Calculated with PBE in VASP 6.6.1, the elastic constant C11 and band gap of 6 crystals that contain oxygen are collected in the table below.

| crystal | structure | C11 (GPa) | band gap (eV) |
|---|---|---|---|
| LuYO3 | P-3m1 | 251.3 | 4.2 |
| MgSc4ZnO8 | F-43m | 221.0 | 3.5 |
| GeCO4 | F-43m | 169.5 | 3.2 |
| Ca3SnO | Pm-3m | 106.8 | 0.0 |
| Sr2MgBiO6 | Fm-3m | 198.8 | 0.0 |
| Yb3SnO | Pm-3m | 130.2 | 0.0 |

Crystals with a larger band gap mostly have a higher elastic constant C11 as well. Compare GeCO4 with Sr2MgBiO6: the band gap is 3.2 eV against 0.0 eV, while the elastic constant C11 is 169.5 GPa against 198.8 GPa, so GeCO4 has the lower elastic constant C11 despite the larger band gap.